Crystals that contain hydrogen: band gaps

Using PBE in FLEUR MaX-R8.1, the band gaps were calculated for 10 crystals that contain hydrogen, and the results are tabulated below. All structures were relaxed with r2SCAN before these calculations. Mean atomic masses are taken from the formulae, not from the calculations.

\begin{tabular}{lrr}
\hline
crystal & mean atomic mass (u) & band gap (eV) \\
\hline
NaH (rock salt) & 12 & 3.8 \\
NaLi3H4 (Pmmm) & 6 & 3.4 \\
HfTeH2O6 (R-3) & 40 & 3.1 \\
ZrTeH2O6 (R-3) & 32 & 2.9 \\
RbKH2 (P4/mmm) & 32 & 2.8 \\
BaH2 (rutile) & 46 & 2.0 \\
RbLiH2 (P4/mmm) & 24 & 1.9 \\
BaH2 (P6\_3/mmc) & 46 & 1.8 \\
LaH2 (fluorite) & 47 & 0.0 \\
NaAg3H4 (Pmmm) & 44 & 0.0 \\
\hline
\end{tabular}

The band gap and the mean atomic mass broadly run in opposite directions: crystals with a larger band gap generally have a lower mean atomic mass. Compare HfTeH2O6 with RbLiH2: the band gap is 3.1 eV against 1.9 eV, so larger for HfTeH2O6, while the mean atomic mass of HfTeH2O6 is higher, 40 u against 24 u.